## Calculated density of states near the Fermi level and mean nearest-neighbour distance for films that contain titanium

We ran PBE calculations in the unnamed code for 12 films that contain titanium, and the table gives their density of states near the Fermi level and mean nearest-neighbour distance.

```
crystal,crystal structure,film,DOS within 0.2 eV of the Fermi level (states/eV per atom),mean nearest-neighbour distance (Å)
Hf3TiC2N2(110),P4mm,11.4 Å,0.2,2.17
ZrTiC2(110),P4/mmm,6.8 Å,0.3,2.20
Ti2BC(100),–,"9 Å, Ti at the surface",0.4,2.01
TiNbInC(11-20),P-6m2,6.3 Å,0.6,2.30
TiAl6Mo(010),C2/m,5.7 Å,0.6,2.66
TiWSi2(010),–,"8 Å, W at the surface",0.7,2.64
TiAl3(100),I4/mmm,5.8 Å,0.7,2.76
HfTiSi4(010),Amm2,7.2 Å,0.7,2.50
TiSiGe(001),C2/c,4.4 Å,0.8,2.53
Ti2NiIrGe2(100),Pmn2_1,7.7 Å,0.9,2.44
Ti3Pd5(110),P4/mmm,4.7 Å,1.1,2.55
HfTi2(110),C2/m,8.8 Å,1.4,2.77
```

In most pairs, the crystal with the larger mean nearest-neighbour distance also has the higher density of states near the Fermi level. Compare TiAl6Mo(010) with Ti2NiIrGe2(100). With 2.66 Å, TiAl6Mo(010) has a larger mean nearest-neighbour distance than Ti2NiIrGe2(100) (2.44 Å), and still its density of states near the Fermi level of 0.6 states/eV per atom is lower than that of Ti2NiIrGe2(100), which is 0.9 states/eV per atom.

For the mean nearest-neighbour distance, the two ends of the table are Ti2BC(100) at 2.01 Å and HfTi2(110) at 2.77 Å. A close match in mean nearest-neighbour distance does not mean a close density of states near the Fermi level: TiAl3(100) (2.76 Å, 0.7 states/eV per atom) and HfTi2(110) (2.77 Å, 1.4 states/eV per atom) show this.